### Calculated maximum atomic spin moments of crystals that contain antimony

Below are the maximum atomic spin moments of 7 crystals that contain antimony, obtained from HSE06 calculations in VASP. Structural relaxation preceded these calculations and used PBE. The mean atomic mass is not a calculated result but follows directly from the chemical formula.

```
crystal	structure	max. spin moment of an atom (μB)	mean atomic mass (u)
PrSbTe	P4/nmm	1.91	130
MnPtSb	half-Heusler	4.31	124
GdNiSb	half-Heusler	6.93	113
CaMn2Sb2	P-3m1	4.35	79
Fe2BiSbO6	Cm	4.18	54
Mn2BiSbO6	R3	4.05	54
Cr2BiSbO6	R3	2.91	53
```

The smallest maximum atomic spin moment, 1.91 μB, belongs to PrSbTe, and the largest, 6.93 μB, to GdNiSb. Ranked by mean atomic mass, the crystals show no orderly sequence in maximum atomic spin moment.